Listed below are the minimum direct gaps of 7 crystals of three elements, as calculated with GLLB-SC in GPAW 26.7.0. Before these calculations, the crystal structures had been relaxed with PBEsol. Unlike the other columns, the mean atomic mass was not calculated but taken from the formula.

| crystal | structure | mean atomic mass (u) | minimum direct gap (eV) |
|---|---|---|---|
| SrHfO3 | Imma | 63 | 7.228 |
| CaWO4 | I4_1/a | 48 | 6.334 |
| Li3AuS2 | Ibam | 47 | 4.155 |
| MgZnO2 | R-3m | 30 | 5.198 |
| ScAuGe | half-Heusler | 105 | 0.779 |
| KNaSe | Pnma | 47 | 4.996 |
| GeSn3O8 | Pmmm | 46 | 2.697 |

No clear connection between minimum direct gap and mean atomic mass can be seen in these data. A mean minimum direct gap of 5.364 eV is found for the 4 crystals that contain oxygen, and one of 3.310 eV for all others.